**Mean nearest-neighbour distance, minimum direct gap and ionisation energy of films with (100) faces**

Here we list mean nearest-neighbour distance, minimum direct gap and ionisation energy for 9 films with (100) faces. The calculations used r2SCAN and were run in the unnamed code.

| crystal | crystal structure | film | mean nearest-neighbour distance (Å) | minimum direct gap (eV) | ionisation energy (eV) |
|---|---|---|---|---|---|
| SiO2(100) | rutile | 10.6 Å | 1.7327 | 5.6 | 9.007 |
| HfO2(100) | P4_2/nmc | 3.6 Å | 1.9823 | 4.5 | 6.445 |
| SnSiO4(100) | I-4 | 7.9 Å | 1.6716 | 3.9 | 8.764 |
| BaLi2GeS4(100) | I-42m | 16.7 Å | 2.3998 | 2.5 | 6.359 |
| Zn5TeSe2S2(100) | Imm2 | 8.0 Å | 2.3652 | 2.0 | 5.467 |
| Ga2In3As5(100) | Imm2 | 4.2 Å | 2.4781 | 1.8 | 5.421 |
| In2BAs3(100) | Imm2 | 3.9 Å | 2.2089 | 1.7 | 5.228 |
| ZnO(100) | – | 11 Å, Zn at the surface | 1.8993 | 1.4 | 5.739 |
| InAgSe2(100) | P4/nmm | 7.8 Å | 2.6243 | 0.6 | 5.169 |

The largest mean nearest-neighbour distance belongs to InAgSe2(100) (2.6243 Å). The smallest mean nearest-neighbour distance belongs to SnSiO4(100) (1.6716 Å). As a rule of thumb, a larger mean nearest-neighbour distance comes with a lower ionisation energy in this table. Some crystals do not follow it. Compare BaLi2GeS4(100) and In2BAs3(100). BaLi2GeS4(100) has the larger mean nearest-neighbour distance, 2.3998 Å against 2.2089 Å. But its ionisation energy is higher, 6.359 eV against 5.228 eV.